For 18 crystals that contain chlorine, I calculated the bulk modulus, volume per atom, elastic constant C33 and shear modulus with PET-OMAD-S in UPET, and the results are in the table below.

| crystal | structure | bulk modulus (GPa) | volume per atom (Å³) | C33 (GPa) | shear modulus (GPa) |
|---|---|---|---|---|---|
| CsGeCl3 | R3m | 11 | 29.81 | 20 | 8.3 |
| Na4TlBrCl4 | R-3m | 23 | 24.63 | 39 | 12.7 |
| KSn2PCl6 | P4/mmm | 25 | 29.69 | 56 | 7.1 |
| RbBa2PCl2 | P-6m2 | 26 | 34.49 | 53 | 14.8 |
| Ca6Bi3Br2Cl | P31m | 26 | 35.34 | 45 | 6.8 |
| CsSn2PCl6 | P4/mmm | 27 | 30.39 | 56 | 8.7 |
| BaICl | P4/nmm | 27 | 34.26 | 48 | 11.8 |
| Ba2AsCl | R-3m | 27 | 35.43 | 35 | 15.7 |
| Cs2CdSnCl6 | P4/mmm | 28 | 30.82 | 60 | 12.8 |
| RbLaAsCl | R3m | 29 | 32.52 | 50 | 15.8 |
| Cd2PCl | R3m | 33 | 27.27 | 35 | 11.2 |
| Mg2CdBiCl3 | P4/mmm | 41 | 25.17 | 96 | 23.3 |
| LiAgCl2 | P4/mmm | 46 | 19.05 | 70 | 12.5 |
| SrCaNCl | R3m | 55 | 20.31 | 97 | 35.0 |
| Y3Si2Cl | P-3m1 | 56 | 23.66 | 97 | 34.6 |
| YH2Cl | P6/mmm | 61 | 16.29 | 243 | 26.2 |
| LuBi2ClO4 | P4/mmm | 72 | 16.35 | 103 | 46.3 |
| LiPdClO6 | P312 | 76 | 10.47 | 69 | 28.1 |

On the whole, the shear modulus rises with the bulk modulus in this table. Cd2PCl and RbBa2PCl2 go the other way. The bulk modulus is 33 GPa for Cd2PCl and 26 GPa for RbBa2PCl2, so higher for Cd2PCl, but the shear modulus of Cd2PCl is lower, 11.2 GPa against 14.8 GPa. On average, the bulk modulus is 22 GPa for the 3 crystals that contain caesium and 42 GPa for the others.